**Calculated density of states near the Fermi level and maximum atomic spin moment for films with (0001) faces**

This table holds calculated density of states near the Fermi level and maximum atomic spin moment for 6 films with (0001) faces. The method was LDA (VWN), run in FLEUR MaX-R8.1. Before these calculations, each crystal structure had been relaxed with PBE.

\begin{tabular}{lrrr}
\hline
crystal & film & DOS within 0.2 eV of the Fermi level (states/eV per atom) & max. spin moment of an atom (μB) \\
\hline
TbY2(0001) & 9 Å, Y at the surface & 4.271 & 5.992 \\
NiPdIr(0001) & 13 Å, Pd at the surface & 1.495 & 0.355 \\
Co5Ir2(0001) & 14 Å, Ir at the surface & 1.100 & 1.676 \\
Co(0001) & 14 Å, Co at the surface & 0.933 & 1.736 \\
NiIr2(0001) & 13 Å, Ir at the surface & 1.670 & 0.000 \\
NiRhIr(0001) & 13 Å, Rh at the surface & 1.708 & 0.490 \\
\hline
\end{tabular}

The maximum atomic spin moment ranges from 0.000 μB for NiIr2(0001) to 5.992 μB for TbY2(0001). Sorting by maximum atomic spin moment does not sort by density of states near the Fermi level. In this set they seem unrelated. Take the averages. The 3 crystals that contain nickel come to 0.282 μB in maximum atomic spin moment, and the rest to 3.135 μB.